Crystals that contain platinum: density of states near the Fermi level, density and mean nearest-neighbour distance

For 10 crystals that contain platinum, the table gives density of states near the Fermi level, density and mean nearest-neighbour distance. Everything in it was computed with PBEsol in Quantum ESPRESSO.

```
crystal   structure  DOS within 0.2 eV of the Fermi level (states/eV per atom)  density (g/cm³)  mean nearest-neighbour distance (Å)
PtRu2     CdI2 type                                                        1.0            15.82                               2.6075
LiAl2Pt     Heusler                                                        0.2             7.74                               2.6125
Pt3Ru5        P-6m2                                                        1.1            16.21                               2.6368
GaPt      CsCl type                                                        0.4            14.99                               2.6710
SrPt2As2     P4/nmm                                                        0.6            10.64                               2.6742
Zr2ZnPt        P4mm                                                        0.6            10.15                               2.7830
Pt7Sb         Fm-3m                                                        1.1            19.75                               2.8064
ScAlCdPt      F-43m                                                        0.5             9.14                               2.8186
LaInPt4       F-43m                                                        0.5            15.45                               2.8442
YPt2Sn      Heusler                                                        0.5            13.07                               2.9107
```

As a rule, a higher density of states near the Fermi level goes along with a higher density in this table, though it doesn't hold for every pair. One exception is Zr2ZnPt compared with GaPt: the density of states near the Fermi level of Zr2ZnPt is higher (0.6 states/eV per atom against 0.4 states/eV per atom), but its density is lower, at 10.15 g/cm³ against 14.99 g/cm³. The density ranges from 7.74 g/cm³ for LiAl2Pt up to 19.75 g/cm³ for Pt7Sb.